Calculated band gap and volume per atom in crystals of space group P6_3mc that contain tellurium

Here 13 crystals of space group P6_3mc that contain tellurium are listed with band gap and volume per atom. These values were calculated in VASP 6.6.1 with r2SCAN+rVV10. Unlike the other columns, the mean atomic mass follows directly from the formula.

| crystal | band gap (eV) | volume per atom (Å³) | mean atomic mass (u) |
|---|---|---|---|
| YTeCl | 1.8 | 31.0 | 83.99 |
| BiTeCl | 1.5 | 33.1 | 124.01 |
| WTeSe | 0.9 | 23.1 | 130.14 |
| InTeCl | 0.9 | 30.8 | 92.62 |
| MoTeSe | 0.8 | 23.0 | 100.84 |
| WTeS | 0.7 | 21.4 | 114.50 |
| MoTeS | 0.6 | 21.4 | 85.20 |
| GaInTe2 | 0.5 | 33.1 | 109.94 |
| SnTe2 | 0.0 | 31.9 | 124.64 |
| TiTe2 | 0.0 | 28.0 | 101.02 |
| ReTeS | 0.0 | 20.9 | 115.29 |
| MnTe2 | 0.0 | 26.8 | 103.38 |
| SnTeSe | 0.0 | 27.9 | 108.43 |

The volume per atom does not follow the band gap in any clear way here. Averaged over the 3 crystals that contain sulfur, the volume per atom is 21.2 Å³. Averaged over the others, it is 28.9 Å³.